### Computed lattice parameter a and minimum optical phonon frequency: crystals of space group P-4m2 that contain selenium

For this exercise we took 11 crystals of space group P-4m2 that contain selenium and calculated their lattice parameter a and minimum optical phonon frequency with r2SCAN, using GPAW. The results are in the table.

```
crystal   a (Å)  min. optical phonon at Γ (cm⁻¹)
CsKMgSe2   4.85                               52
HgCdSe2    4.36                               21
Li2CrSe2   4.22                              100
KInSe2     4.21                               38
InAgSe2    4.21                               32
ZnHgSe2    4.16                               31
LiInSe2    4.15                               62
ZnCdSe2    4.14                               54
InCuSe2    4.13                               52
Zn3HgSe4   4.07                               27
MgZn3Se4   4.04                               56
```

Looking down the lattice parameter a column, we found the largest value for CsKMgSe2 (4.85 Å) and the smallest for MgZn3Se4 (4.04 Å). We looked for a trend between the lattice parameter a and the minimum optical phonon frequency and did not find one in this table. Averaged over the 4 crystals that contain zinc, the lattice parameter a was 4.10 Å. Averaged over the others, it was 4.30 Å. The lattice parameter a alone did not fix the minimum optical phonon frequency. For example, Li2CrSe2 (4.22 Å) and KInSe2 (4.21 Å) were very close in lattice parameter a, but their minimum optical phonon frequency values, 100 cm⁻¹ and 38 cm⁻¹, were clearly apart.